# Comparison of crystals that contain silicon by calculated densities of states near the Fermi level

The table reports densities of states near the Fermi level for 10 crystals that contain silicon. These values were not measured but calculated, with LDA in GPAW. Prior to these calculations, the structures were relaxed with PBE. It should be kept in mind that the mean atomic mass follows from the formula and is not a calculated result.

```
crystal	structure	DOS within 0.2 eV of the Fermi level (states/eV per atom)	mean atomic mass (u)
PdPtSi2	Pmn2_1	0.24	89.42
Au4Si3Ge3	P-6m2	0.43	109.00
CoNiSi2	P2_1	0.42	43.45
HfCoNiSi2	I-4m2	0.79	70.46
SrZnPdSi2	I-4m2	0.32	63.12
HfTiSi2Ge2	C2	0.36	71.30
Pt4SiGe3	I4mm	0.17	128.29
Co3NiSi4	R3	0.40	43.48
HfNiPtSi2	I-4m2	0.62	97.69
Na6SiTe	P-6m2	0.23	36.70
```

Values of the density of states near the Fermi level range from 0.17 states/eV per atom for Pt4SiGe3 to 0.79 states/eV per atom for HfCoNiSi2. A clear correlation between mean atomic mass and density of states near the Fermi level is not found in the present data. A mean density of states near the Fermi level of 0.59 states/eV per atom is obtained for the 3 crystals that contain hafnium, and one of 0.32 states/eV per atom for the rest. A similar mean atomic mass does not imply a similar density of states near the Fermi level, as shown by HfCoNiSi2 (70.46 u, 0.79 states/eV per atom) and HfTiSi2Ge2 (71.30 u, 0.36 states/eV per atom).